### Reading a table of crystals that contain molybdenum: mean nearest-neighbour distance and Fermi velocity

Consider the following 8 crystals that contain molybdenum. Their mean nearest-neighbour distance and Fermi velocity were calculated using GPAW at the PBEsol level, and the results are given in the table. The mean atomic mass is simply worked out from the formula, and so stands apart from the calculated values.

\begin{tabular}{lrrrr}
\hline
crystal & structure & mean nearest-neighbour distance (Å) & mean Fermi velocity (×10⁵ m/s) & mean atomic mass (u) \\
\hline
W3Mo & Immm & 2.7245 & 7.446 & 162 \\
Ta3Mo & P2/m & 2.7738 & 4.672 & 160 \\
Ta2Mo & P-3m1 & 2.7545 & 4.728 & 153 \\
WMo3 & R-3m & 2.7148 & 7.590 & 118 \\
NbMo2 & I4/mmm & 2.7288 & 7.576 & 95 \\
MnMo & CsCl type & 2.5610 & 3.397 & 75 \\
CrMo & Cmmm & 2.5710 & 5.549 & 74 \\
TiMoSiC & R3m & 2.2344 & 3.570 & 46 \\
\hline
\end{tabular}

At one end of the range of mean nearest-neighbour distances stands Ta3Mo, with 2.7738 Å. At the other end is TiMoSiC, with 2.2344 Å. As a general tendency, where the mean atomic mass is higher, the mean nearest-neighbour distance is larger too. Compare W3Mo with Ta2Mo. The mean atomic mass of W3Mo is higher (162 u against 153 u), while its mean nearest-neighbour distance is smaller (2.7245 Å against 2.7545 Å).